The table lists the maximum gap near the Fermi level and maximum atomic spin moment of 11 point defects in crystals that contain sulfur, calculated with HSE06 in the unnamed plane-wave code. All structures had been relaxed with r2SCAN prior to these calculations.

```
crystal     crystal structure                                               defect  max. gap near the Fermi level (eV)  max. spin moment of an atom (μB)
CaSO4                    Cmcm                            Y-doped, cell of 48 atoms                               6.958                               0.4
MgS                    P6_3mc           Mg vacancy (site 3 of 4), cell of 63 atoms                               2.679                               0.4
GeS2                     Fdd2                           Bi-doped, cell of 36 atoms                               1.821                               0.2
Na3SbSeS3                 R3m                           Mo-doped, cell of 32 atoms                               1.592                               0.6
MgCu2SiS4              Pmn2_1                           Cl-doped, cell of 32 atoms                               1.563                               0.3
SnS2                    Fd-3m                                             6.25% Mg                               1.415                               0.5
CrAl3Cd2S8               R-3m  S vacancy (next to 3 Al and 1 Cd), cell of 27 atoms                               1.310                               2.9
CuInS2                  I-42d                           Fe-doped, cell of 32 atoms                               1.243                               3.9
CdAg2SiS4              Pmn2_1                           Ga-doped, cell of 32 atoms                               1.102                               0.3
Ga2Ag2Te3S                 C2                            P-doped, cell of 32 atoms                               0.828                               0.3
Cd5HgSe5S                  R3                           Sb-doped, cell of 48 atoms                               0.737                               0.3
```

The maximum gap near the Fermi level spans from 0.737 eV for Sb-doped Cd5HgSe5S to 6.958 eV for Y-doped CaSO4. No consistent trend connects the maximum gap near the Fermi level with the maximum atomic spin moment here.